Values of volume per atom and band gap in crystals of four elements

For 10 crystals of four elements, the volume per atom and band gap were calculated with PBE+D3 in CP2K 2026.2 and are given below.

| crystal | volume per atom (Å³) | band gap (eV) |
|---|---|---|
| AlIn7AsN7 (Pm) | 16.56 | 0.0 |
| Si2Ge3Pb2C (Pm) | 23.50 | 0.0 |
| AlGaIn2Se6 (R3) | 23.74 | 0.0 |
| GaIn2AsP2 (I-4m2) | 25.14 | 0.3 |
| Al2In3As4P (R3m) | 26.03 | 0.3 |
| NaTlSb2S4 (C2/m) | 24.86 | 0.4 |
| AlInAsP (Pmm2) | 24.40 | 1.0 |
| Cs2BaPbBr6 (P4/mmm) | 45.95 | 2.3 |
| LiP2HO6 (R32) | 6.89 | 2.8 |
| K2NaAlF6 (Fm-3m) | 14.02 | 6.9 |

Sorting by band gap leaves the volume per atom without a recognizable pattern. Crystals that contain indium, 5 in total, average 0.3 eV in band gap. The remaining crystals average 2.5 eV.